In Quantum ESPRESSO, with LDA, the band gaps were calculated for 8 crystals of four elements, and the table reports the results. Relaxation of the crystal structures had been done beforehand with PBE. Unlike the other columns, the mean atomic mass comes from the formula rather than from the calculations. As is usual for LDA, the calculated band gaps tend to be smaller than measured ones. It remains open from calculations of this kind whether all these crystals can be made, since some exist only on paper.

```
crystal,band gap (eV),mean atomic mass (u)
LaPt2SiGe (P4/nmm),0.00,126.0
Ni3Pd3Si2Ge (P-6),0.00,69.3
ZrTaNb4N6 (P3m1),0.00,60.7
Rb2TaNbO6 (P4/mmm),1.44,54.1
Na5AuSO2 (P4/mmm),1.83,41.8
Y2Sc4AlN7 (R3m),0.00,34.5
YScAlN3 (P3m1),0.28,33.8
Sc2Al3BN6 (P3m1),2.38,22.1
```

In general, a larger band gap goes with a lower mean atomic mass in this table. An exception is Rb2TaNbO6 against Y2Sc4AlN7: Rb2TaNbO6 has the larger band gap of the two (1.44 eV against 0.00 eV), yet its mean atomic mass of 54.1 u is higher than that of Y2Sc4AlN7 (34.5 u).